**Films with (001) faces: calculated minimum direct gap and surface energy**

The table lists the minimum direct gap and surface energy of 13 films with (001) faces, calculated with r2SCAN+rVV10 in the unnamed code.

\begin{tabular}{lrrrr}
\hline
crystal & crystal structure & film & minimum direct gap (eV) & surface energy (J/m²) \\
\hline
BeO(001) & P4\_2/mnm & 12.1 Å & 6.1 & 2.175 \\
ZnGeO3(001) & Pnma & 10.0 Å & 2.2 & 1.674 \\
TaInO4(001) & P2/c & 5.2 Å & 3.4 & 1.613 \\
TiO2(001) & I4\_1/amd & 16.7 Å & 2.1 & 1.455 \\
ZrSiO4(001) & I4\_1/a & 10.5 Å & 4.7 & 1.389 \\
MgO(001) & rock salt & 12.6 Å & 4.2 & 1.264 \\
CdO(001) & rock salt & 4.7 Å & 1.9 & 0.956 \\
NaMgF3(001) & Pnma & 10.7 Å & 6.8 & 0.896 \\
ZnMoO4(001) & P2/c & 4.9 Å & 3.7 & 0.783 \\
BaMoO4(001) & I4\_1/a & 12.6 Å & 4.4 & 0.561 \\
MoPbO4(001) & I4\_1/a & 6.2 Å & 3.6 & 0.429 \\
SrGeF6(001) & Fm-3m & 12.6 Å & 6.8 & 0.362 \\
PbS(001) & rock salt & 12.1 Å & 1.7 & 0.319 \\
\hline
\end{tabular}

Within this set, the surface energy cannot be inferred from the minimum direct gap, as no clear relation between them is seen. The highest surface energy in the table is found for BeO(001) (2.175 J/m²), the lowest for PbS(001) (0.319 J/m²). The 10 crystals that contain oxygen have a mean surface energy of 1.230 J/m², the others one of 0.526 J/m².